This table holds calculated defect formation energy and density of states near the Fermi level for 9 point defects in crystals that contain copper. The method was PBEsol, run in VASP.

| crystal | crystal structure | defect | defect formation energy (eV) | DOS within 0.4 eV of the Fermi level (states/eV per atom) |
|---|---|---|---|---|
| AlCu | P4/mmm | Cu-on-Al antisite, cell of 32 atoms | −0.69 | 0.27 |
| Ba2CuHgO4 | P4/mmm | Hg vacancy, cell of 31 atoms | 1.50 | 0.28 |
| Cu2As | P4/nmm | N interstitial, cell of 25 atoms | 2.32 | 0.32 |
| CuAuSb | Pmm2 | Au-on-Cu antisite (12-fold site), cell of 24 atoms | −0.02 | 0.34 |
| Al3CuRu2 | P4/mmm | Al-on-Cu antisite, cell of 24 atoms | 0.38 | 0.37 |
| AlNiCu | P3m1 | Ni-on-Cu antisite, cell of 27 atoms | −0.29 | 0.60 |
| YCu2 | Imma | Cu vacancy, cell of 23 atoms | 0.67 | 0.64 |
| Ta2Cu3Ag | P3m1 | Ta-on-Ag antisite, cell of 24 atoms | 1.17 | 0.66 |
| CoCuPt2 | Pmmm | Cu vacancy, cell of 31 atoms | 1.43 | 0.99 |

The Cu vacancy in CoCuPt2 has the highest density of states near the Fermi level in the table, at 0.99 states/eV per atom. The Cu-on-Al antisite in AlCu has the lowest, at 0.27 states/eV per atom. Here the density of states near the Fermi level does not follow the defect formation energy in any clear pattern.

The defects considered are neutral. Energies use the pure elements as the source and sink of atoms.